**Results for point defects in crystals that contain selenium: maximum shift of a host atom and defect formation energy**

For 8 point defects in crystals that contain selenium, the maximum shift of a host atom and defect formation energy were computed at the SevenNet-l3i5 level with SevenNet. The table gives the results.

```
crystal      crystal structure                                                              defect  max. shift of a host atom (Å)  defect formation energy (eV)
TaNb3Se8                  P2/m                          Se vacancy (site 3 of 4), cell of 23 atoms                            0.4                          2.69
Cd2TeSe                   C222                          Se vacancy (site 2 of 2), cell of 23 atoms                            1.4                          2.67
ScSe                 NiAs type                                    B interstitial, cell of 37 atoms                            0.3                          2.22
LiGaSeS                   P3m1                                        Li vacancy, cell of 35 atoms                            0.2                          2.00
GeSnSeS                    R3m                                   Sn interstitial, cell of 29 atoms                            0.8                          1.56
GaInTeSe                     –                          Ga-on-Te antisite, sheet, cell of 36 atoms                            0.1                          1.38
Pt2TeSe3                     –                   Se vacancy (site 2 of 3), sheet, cell of 23 atoms                            0.2                          1.04
Bi2Sb2Te5Se                  –  Te-on-Bi antisite (next to 1 Se and 5 Te), sheet, cell of 20 atoms                            0.2                          0.85
```

No crystal in the table exceeds the maximum shift of a host atom of the Se vacancy in Cd2TeSe, and none falls below that of the Ga-on-Te antisite in GaInTeSe. As the maximum shift of a host atom grows, the defect formation energy tends to grow with it, though not in every case. The Sn interstitial in GeSnSeS and the B interstitial in ScSe go against this tendency. The Sn interstitial in GeSnSeS has the larger maximum shift of a host atom (0.8 Å against 0.3 Å), yet its defect formation energy, 1.56 eV, is lower than that of the B interstitial in ScSe, 2.22 eV.

The pure elements serve as the source and sink of atoms for the defect energies, and the defects carry no charge.